A table of lattice parameter a, minimum optical phonon frequency, formation energy and maximum zone-centre phonon frequency without LO shift for crystals of space group P3m1 that contain sulfur

Calculated lattice parameter a, minimum optical phonon frequency, formation energy and maximum zone-centre phonon frequency without LO shift are given for 6 crystals of space group P3m1 that contain sulfur, using rev-vdW-DF2 as implemented in VASP.

| crystal | a (Å) | min. optical phonon at Γ (cm⁻¹) | formation energy (eV/atom) | max. phonon at Γ, no LO shift (cm⁻¹) |
|---|---|---|---|---|
| IrSO | 3.329 | 292 | -0.41 | 403.4 |
| SnSO | 3.458 | 227 | -0.91 | 379.5 |
| TiSO | 3.170 | 218 | -2.26 | 476.6 |
| ZrPtSe2S2 | 3.677 | 32 | -0.96 | 311.3 |
| NbPtSe2S2 | 3.539 | 32 | -0.69 | 344.5 |
| SnPbCS | 3.673 | 18 | 0.44 | 582.7 |

In general, lattice parameter a falls as minimum optical phonon frequency rises in this set. For IrSO and TiSO, the trend is reversed: 292 cm⁻¹ against 218 cm⁻¹ in minimum optical phonon frequency, but 3.329 Å against 3.170 Å in lattice parameter a, so the lattice parameter a of IrSO is larger. With 3.677 Å, the lattice parameter a of ZrPtSe2S2 is the largest in the set. At the other end, TiSO has 3.170 Å. As with any such calculation, the results leave open whether all of these crystals can be made. Several exist only on paper.